## Point defects in crystals that contain germanium: calculated distance to the site's neighbours and density of states near the Fermi level

Calculations with HSE12s in the unnamed plane-wave code give the distance to the site's neighbours and density of states near the Fermi level listed below for 7 point defects in crystals that contain germanium.

```
crystal    crystal structure                      defect  mean distance to neighbours (Å)  DOS within 0.4 eV of the Fermi level (states/eV per atom)
V3Ge                   Pm-3n  Sn-doped, cell of 32 atoms                           2.7315                                                       0.81
SrNi2Ge             P6_3/mmc  Ag-doped, cell of 32 atoms                           2.6050                                                       0.42
Hf5Ge3              P6_3/mcm  Sb-doped, cell of 32 atoms                           2.9823                                                       0.41
Mo3Ge                  Pm-3n  Sb-doped, cell of 32 atoms                           2.7991                                                       0.41
Ti4Co7Ge6              Im-3m                    16.7% Sb                           2.5056                                                       0.39
TaGe2                 P6_222  Sb-doped, cell of 27 atoms                           2.8510                                                       0.27
BaMgAgGe2              I-4m2  Zn-doped, cell of 45 atoms                           2.7609                                                       0.25
```

Knowing the density of states near the Fermi level of a crystal in this table gives no clear indication of its distance to the site's neighbours.